Calculated density and mean nearest-neighbour distance of crystals of space group P4/nmm that contain platinum

Using LAMMPS with EAM, we calculated the density and mean nearest-neighbour distance of 6 crystals of space group P4/nmm that contain platinum. Here are the numbers. The mean atomic mass in the table comes straight from the formula, not from the calculations.

| crystal | density (g/cm³) | mean atomic mass (u) | mean nearest-neighbour distance (Å) |
|---|---|---|---|
| CoNiPt | 14.398 | 104.24 | 2.50 |
| AgPt | 15.961 | 151.48 | 2.73 |
| CoPt | 16.323 | 127.01 | 2.53 |
| PdPt | 16.870 | 150.75 | 2.75 |
| CoNiPt4 | 18.378 | 149.66 | 2.60 |
| AuPt | 20.131 | 196.03 | 2.76 |

Of all the crystals listed, AuPt has the largest mean nearest-neighbour distance at 2.76 Å, while CoNiPt has the smallest at 2.50 Å. There is a tendency for a larger mean nearest-neighbour distance to come with a higher mean atomic mass, with some exceptions. One exception is PdPt compared with AgPt: PdPt has the larger mean nearest-neighbour distance of the two (2.75 Å against 2.73 Å), yet its mean atomic mass is lower (150.75 u against 151.48 u). The mean nearest-neighbour distance barely differs between PdPt (2.75 Å) and AuPt (2.76 Å), yet the mean atomic mass is 150.75 u for the first and 196.03 u for the second.